Calculated maximum atomic spin moment and band gap on the k-point mesh for crystals of space group P2_1/m

We now look at 10 crystals of space group P2_1/m. Their maximum atomic spin moment and band gap on the k-point mesh, as given below, come from r2SCAN calculations carried out in VASP 6.6.1. We take the crystal structures as relaxed earlier with PBE+U. Gaps under 0.1 eV are given as zero. We should keep in mind that the mean atomic mass comes from the formula alone, not from the calculations.

```
crystal	max. spin moment of an atom (μB)	mean atomic mass (u)	gap on the k-point mesh (eV)
Mn2P3O10	4.24	24	0.20
Ca2MnCr3O9	4.02	29	0.00
Fe2P3O10	3.99	24	0.49
MnCrP2O8	3.79	25	0.60
FeSnP2O8	3.68	30	0.14
Nb2NiPb2O8	1.65	61	1.03
V3PbO7	1.16	43	0.00
Cs2VTlO4	0.00	73	3.71
VAgO2F2	0.00	38	1.12
Cs2NaVO4	0.00	50	4.07
```

Crystals with a larger maximum atomic spin moment mostly have a smaller band gap on the k-point mesh, although this is a tendency rather than a strict rule. Compare Fe2P3O10 with V3PbO7. Although the maximum atomic spin moment of Fe2P3O10 (3.99 μB) is larger than that of V3PbO7 (1.16 μB), the band gap on the k-point mesh of Fe2P3O10 (0.49 eV) is larger than that of V3PbO7 (0.00 eV). The 4 crystals that contain vanadium have a mean band gap on the k-point mesh of 2.23 eV, while the others have a mean of 0.41 eV.